### Change in volume per atom, substitution energy and distance to the site's neighbours in point defects in crystals that contain lanthanum

Here are 8 point defects in crystals that contain lanthanum, each with its change in volume per atom, substitution energy and distance to the site's neighbours as calculated by PBEsol. The calculations were run in VASP.

| crystal | crystal structure | defect | change in volume (%) | substitution energy (eV) | mean distance to neighbours (Å) |
|---|---|---|---|---|---|
| LaCO | C2/m | N-doped, cell of 24 atoms | −1.265 | −1.373 | 1.215 |
| LaMgNi4 | F-43m | Li-doped, cell of 24 atoms | −0.949 | 0.151 | 2.939 |
| LaTe | rock salt | Br-doped, cell of 32 atoms | −0.936 | 0.369 | 3.151 |
| LaRuSi | P4/nmm | Fe-doped, cell of 24 atoms | −0.891 | 0.596 | 2.346 |
| LaSn3 | Cu3Au type | Ce-doped, cell of 32 atoms | −0.784 | 0.217 | 3.308 |
| LaZnAgAs2 | P3m1 | Au-doped, cell of 30 atoms | −0.078 | −0.034 | 2.613 |
| LaRu2P2 | I4/mmm | Cu-doped, cell of 25 atoms | 0.319 | 1.536 | 2.372 |
| La2O3 | P-3m1 | Si-doped, cell of 30 atoms | 4.717 | 8.516 | 2.937 |

The substitution energy and the change in volume per atom are broadly linked, in that crystals with a higher substitution energy mostly show a larger change in volume per atom. Compare Br-doped LaTe and Au-doped LaZnAgAs2: the substitution energy is higher for Br-doped LaTe (0.369 eV, against −0.034 eV), while the change in volume per atom is smaller (−0.936 %, against −0.078 %). Of all the crystals in the table, Si-doped La2O3 has the highest substitution energy, at 8.516 eV, and N-doped LaCO has the lowest, at −1.373 eV. Each defect here is neutral, and its energy is defined with respect to the pure elements, with which atoms are exchanged.